# Table of surface energy and mean nearest-neighbour distance for films with (001) faces

For 10 films with (001) faces I calculated the surface energy and mean nearest-neighbour distance with PET-OMat-S, running the calculations in UPET. The results are in the table that follows.

```
crystal       crystal structure    film  surface energy (J/m²)  mean nearest-neighbour distance (Å)
PbSeO3(001)              P2_1/m   6.4 Å                    0.1                                1.883
Li(001)                     fcc   8.6 Å                    0.4                                3.050
ScSb(001)             rock salt  17.7 Å                    0.5                                2.916
TiN(001)              rock salt  14.6 Å                    1.1                                2.084
LaLuO3(001)                Pnma  11.6 Å                    1.1                                2.212
LaTiGe2(001)               Cmcm  10.4 Å                    1.2                                2.737
NiGe(001)                  Pnma  11.7 Å                    1.2                                2.367
PdSi(001)                  Pnma   6.1 Å                    1.3                                2.428
MnFeGe2(001)               P2_1   9.4 Å                    1.4                                2.409
Mn2Ru3(001)                Immm  19.9 Å                    2.7                                2.574
```

The highest surface energy in the table belongs to Mn2Ru3(001), at 2.7 J/m², and the lowest to PbSeO3(001), at 0.1 J/m². As far as this table goes, the surface energy does not follow the mean nearest-neighbour distance in any recognisable way.